Calculated values of mean nearest-neighbour distance and density for crystals of space group R-3m

For 15 crystals of space group R-3m, the table gives the mean nearest-neighbour distance and density as we calculate them with PET-OMat-S, using UPET.

```json
[
  {"crystal": "Sc3N2", "mean nearest-neighbour distance (Å)": 2.2068, "density (g/cm³)": 3.76},
  {"crystal": "TaNbW2Mo4", "mean nearest-neighbour distance (Å)": 2.7677, "density (g/cm³)": 12.99},
  {"crystal": "AgBiTe2", "mean nearest-neighbour distance (Å)": 3.0688, "density (g/cm³)": 7.94},
  {"crystal": "AlCo4", "mean nearest-neighbour distance (Å)": 2.4680, "density (g/cm³)": 7.64},
  {"crystal": "Cr3In2", "mean nearest-neighbour distance (Å)": 2.4671, "density (g/cm³)": 7.80},
  {"crystal": "CaGa2As2", "mean nearest-neighbour distance (Å)": 2.6140, "density (g/cm³)": 4.61},
  {"crystal": "InNi", "mean nearest-neighbour distance (Å)": 2.6802, "density (g/cm³)": 8.69},
  {"crystal": "Al4CdNi", "mean nearest-neighbour distance (Å)": 2.4516, "density (g/cm³)": 4.28},
  {"crystal": "Al8Si5B", "mean nearest-neighbour distance (Å)": 2.4408, "density (g/cm³)": 2.18},
  {"crystal": "Mg3AlSi8", "mean nearest-neighbour distance (Å)": 2.5199, "density (g/cm³)": 2.35},
  {"crystal": "Cs4CrPtF12", "mean nearest-neighbour distance (Å)": 2.2150, "density (g/cm³)": 4.29},
  {"crystal": "ThCo3", "mean nearest-neighbour distance (Å)": 2.5642, "density (g/cm³)": 11.48},
  {"crystal": "TaNb", "mean nearest-neighbour distance (Å)": 2.8586, "density (g/cm³)": 12.12},
  {"crystal": "PdIr", "mean nearest-neighbour distance (Å)": 2.7149, "density (g/cm³)": 16.70},
  {"crystal": "CaTi4S8", "mean nearest-neighbour distance (Å)": 2.4631, "density (g/cm³)": 2.93}
]
```

Sc3N2 gives the smallest mean nearest-neighbour distance we find in this table, 2.2068 Å, while AgBiTe2 gives the largest mean nearest-neighbour distance, 3.0688 Å. Sorting the rows by density shows that the mean nearest-neighbour distance mostly grows along with it, so a higher density tends to mean a larger mean nearest-neighbour distance. The tendency does not hold for Cs4CrPtF12 and Mg3AlSi8. Although Cs4CrPtF12 has the higher density of the two, 4.29 g/cm³ against 2.35 g/cm³, its mean nearest-neighbour distance of 2.2150 Å is smaller than the 2.5199 Å of Mg3AlSi8.